**Computed mean nearest-neighbour distance and density for a set of crystals of space group C2/m that contain silicon**

The table below lists the mean nearest-neighbour distance and density of 14 crystals of space group C2/m that contain silicon, calculated with MACE-MPA-0 in MACE 0.3.16. The column for mean atomic mass is derived from the chemical formulae rather than from the calculations.

| crystal | mean nearest-neighbour distance (Å) | mean atomic mass (u) | density (g/cm³) |
|---|---|---|---|
| Pt6SiGe3 | 2.56 | 141.6 | 14.6 |
| Zr2W3Si4 | 2.63 | 94.0 | 9.9 |
| SiGe4 | 2.43 | 63.7 | 4.7 |
| Ti2SiGe | 2.60 | 49.1 | 5.3 |
| HfSiSn2O8 | 1.92 | 47.7 | 7.0 |
| Si4Sn | 2.42 | 46.2 | 3.3 |
| ZrSiSn2O8 | 1.92 | 40.4 | 5.8 |
| CoNi4Si10 | 2.33 | 38.3 | 4.8 |
| TiSiSn2O8 | 1.89 | 36.8 | 5.6 |
| In2Si2O7 | 1.73 | 36.2 | 4.8 |
| Si | 2.35 | 28.1 | 2.2 |
| Li2CdSiO4 | 1.92 | 27.3 | 4.5 |
| Mg2SiGeO6 | 1.89 | 24.5 | 4.6 |
| Si3C2 | 1.90 | 21.7 | 3.0 |

Crystals with a higher mean atomic mass tend to have a higher density as well, although the trend is not without exceptions. An exception is SiGe4. Its mean atomic mass (63.7 u) is higher than that of ZrSiSn2O8 (40.4 u), yet its density, 4.7 g/cm³, is lower than the 5.8 g/cm³ of ZrSiSn2O8. Since the volume per atom of SiGe4, 22.65 Å³, exceeds that of ZrSiSn2O8, 11.49 Å³, the density of SiGe4 is lower despite its heavier atoms. Another departure is seen for Si4Sn relative to In2Si2O7, where a higher mean atomic mass of 46.2 u, against 36.2 u, is accompanied by a density that is lower (3.3 g/cm³ as opposed to 4.8 g/cm³ for In2Si2O7). The lower density of Si4Sn despite its heavier atoms is explained by the room they occupy: the volume per atom is 23.07 Å³, compared with 12.44 Å³ for In2Si2O7. Pt6SiGe3 shows the highest density in the set, 14.6 g/cm³, while the lowest density, 2.2 g/cm³, is found for Si.